# Formation energy, band gap and maximum zone-centre phonon frequency without LO shift of crystals of space group P3m1 that contain oxygen, calculated values

Using the unnamed code with PBE, the formation energy, band gap and maximum zone-centre phonon frequency without LO shift were calculated for 11 crystals of space group P3m1 that contain oxygen, and the results are collected below.

| crystal | formation energy (eV/atom) | band gap (eV) | max. phonon at Γ, no LO shift (cm⁻¹) |
|---|---|---|---|
| In2CO | −0.07 | 0.000 | 510.28 |
| FeCuSeO | −0.40 | 0.000 | 393.30 |
| Ga2CO | −0.46 | 0.000 | 636.94 |
| Zn3CdO4 | −1.28 | 0.214 | 535.33 |
| AlCuO2 | −1.60 | 0.000 | 778.96 |
| CsInWMoO8 | −2.06 | 4.176 | 975.00 |
| CaTiTeO2 | −2.26 | 0.000 | 549.38 |
| CaTiSeO2 | −2.43 | 0.662 | 598.06 |
| CaTiSO2 | −2.51 | 1.346 | 622.51 |
| CsYWMoO8 | −2.54 | 4.166 | 964.84 |
| SrCeO3 | −3.09 | 1.897 | 493.67 |

As a rule, though not without exception, the crystals with a higher formation energy show a smaller band gap. The tendency does not hold for Zn3CdO4 and CaTiTeO2. Although Zn3CdO4 has a higher formation energy (−1.28 eV/atom, against −2.26 eV/atom for CaTiTeO2), its band gap of 0.214 eV is larger than the 0.000 eV of CaTiTeO2. A further exception concerns CsInWMoO8 and CaTiSO2. CsInWMoO8 has the higher formation energy (−2.06 eV/atom against −2.51 eV/atom), yet its band gap (4.176 eV) is larger than that of CaTiSO2 (1.346 eV). A close agreement in formation energy between CaTiSO2 (−2.51 eV/atom) and CsYWMoO8 (−2.54 eV/atom) is not reflected in their band gap, which is 1.346 eV for CaTiSO2 and 4.166 eV for CsYWMoO8. In the series CaTiSO2 1.346 eV, CaTiSeO2 0.662 eV, CaTiTeO2 0.000 eV, where one element moves down its group, the band gap falls at each step.

Measured band gaps are usually larger than those calculated with PBE.